# Computed minimum direct gap and ionisation energy of films that contain arsenic

We calculated minimum direct gap and ionisation energy for 8 films that contain arsenic. The method was HSE06+D3(BJ) and the program was VASP. The results are collected in the table below. The atomic positions and cell shapes had already been relaxed with r2SCAN. The present calculations start from those structures.

```
crystal          crystal structure    film  minimum direct gap (eV)  ionisation energy (eV)
CdSnAs2(110)                 I-42d   4.3 Å                     1.77                     5.7
Al2InSb2As(010)                 Cm   4.4 Å                     2.14                     5.6
InAs(110)              zinc blende  12.9 Å                     1.20                     5.2
Ga4Sb3As(010)                   Cm   6.4 Å                     0.99                     5.1
In3Sb2As(100)                I-4m2   9.0 Å                     1.21                     5.0
GaIn2Sb2As(010)               Imm2   6.6 Å                     0.86                     5.0
GaIn2SbAs2(010)               Imm2  19.3 Å                     0.96                     4.9
BaAgAs(11-20)             P6_3/mmc   9.1 Å                     0.97                     3.6
```

Sorting the rows by minimum direct gap reveals a pattern. Crystals whose minimum direct gap is larger tend to have an ionisation energy that is higher, though not in every case. Not every pair fits. Compare BaAgAs(11-20) (minimum direct gap 0.97 eV, ionisation energy 3.6 eV) with GaIn2Sb2As(010) (minimum direct gap 0.86 eV, ionisation energy 5.0 eV). The minimum direct gap is larger for BaAgAs(11-20), and yet the ionisation energy is lower. The 3 crystals that contain gallium have a mean minimum direct gap of 0.94 eV. For the rest, the mean is 1.46 eV.